### Minimum direct gaps of crystals of space group P2_1/c that contain oxygen

The table gives calculated minimum direct gaps for 10 crystals of space group P2_1/c that contain oxygen. The calculations were done in GPAW 26.7.0 at the HSE06@PBE level. For the crystal structures we relied on a previous relaxation done with PBE. Unlike the other columns, the mean atomic mass is taken from the formula and not from the calculations.

| crystal | minimum direct gap (eV) | mean atomic mass (u) |
|---|---|---|
| Na2ZnO2 | 3.05 | 29 |
| Y2ZrCdO6 | 3.45 | 48 |
| Y2ZrHgO6 | 3.91 | 57 |
| LaNbO4 | 4.03 | 49 |
| HfSnO4 | 4.04 | 60 |
| Y2ZrZnO6 | 5.00 | 43 |
| ZrO2 | 5.61 | 41 |
| LuTaO4 | 5.78 | 70 |
| Sr2ZrHfO6 | 5.80 | 54 |
| RbPH2O4 | 6.89 | 23 |

Comparing the mean atomic mass with the minimum direct gap does not show a clear pattern for these crystals. RbPH2O4 comes out with the largest minimum direct gap in the table, 6.89 eV, while Na2ZnO2 has the smallest, 3.05 eV.